For 19 crystals that contain zinc, the following table gives the volume per atom and density of states near the Fermi level as calculated with HSE06 in the unnamed code. Unlike the other columns, the mean atomic mass needs no calculation: it comes straight from the formula.

| crystal | volume per atom (Å³) | DOS within 0.2 eV of the Fermi level (states/eV per atom) | mean atomic mass (u) |
|---|---|---|---|
| Zn2Ni6C (Fm-3m) | 10.542 | 0.10 | 54.99 |
| ZnN (zinc blende) | 11.813 | 0.65 | 39.69 |
| V2Zn5Pt (C222) | 14.849 | 0.31 | 77.98 |
| Ti3Zn2W (P4/mmm) | 15.760 | 0.56 | 76.37 |
| Sc2Zn4FeGe2 (I4/mmm) | 17.390 | 0.32 | 61.39 |
| ScZnAu6 (P4/mmm) | 17.508 | 0.30 | 161.52 |
| ZnSe (rock salt) | 18.948 | 0.15 | 72.18 |
| SrZnCuGe2 (I-4m2) | 19.506 | 0.18 | 72.36 |
| Y3ZnN (Pm-3m) | 21.752 | 0.65 | 69.22 |
| Y3Zn2Cu (P4/mmm) | 22.524 | 0.66 | 76.84 |
| Y3Zn2Pd (P4/mmm) | 22.555 | 0.52 | 83.98 |
| LaZnSi (P6_3/mmc) | 22.579 | 0.53 | 77.46 |
| Y3Zn2Au (P4/mmm) | 23.065 | 0.60 | 99.07 |
| BaZn2Ni (R3m) | 23.167 | 0.55 | 81.70 |
| Y3Zn2Ag (P4/mmm) | 23.430 | 0.67 | 84.22 |
| SrZnSi (P6_3/mmc) | 24.109 | 0.13 | 60.36 |
| Y3Mg2Zn (P-3m1) | 26.115 | 0.85 | 63.45 |
| LaZnAuBi2 (P3m1) | 29.921 | 0.02 | 163.84 |
| Sr2ZnPt (R3m) | 33.652 | 0.45 | 108.93 |

No crystal here goes above the density of states near the Fermi level of Y3Mg2Zn, which is 0.85 states/eV per atom, or below that of LaZnAuBi2, which is 0.02 states/eV per atom. We looked for a connection between the volume per atom and the density of states near the Fermi level in these data, but there is no clear one. The series Y3Zn2Cu 0.66 states/eV per atom, Y3Zn2Ag 0.67 states/eV per atom, Y3Zn2Au 0.60 states/eV per atom changes only one element, each time to the next one down the group, but the density of states near the Fermi level goes up at some steps and down at others. The mean density of states near the Fermi level is 0.66 states/eV per atom among the 6 crystals that contain yttrium, compared with 0.33 states/eV per atom among the rest.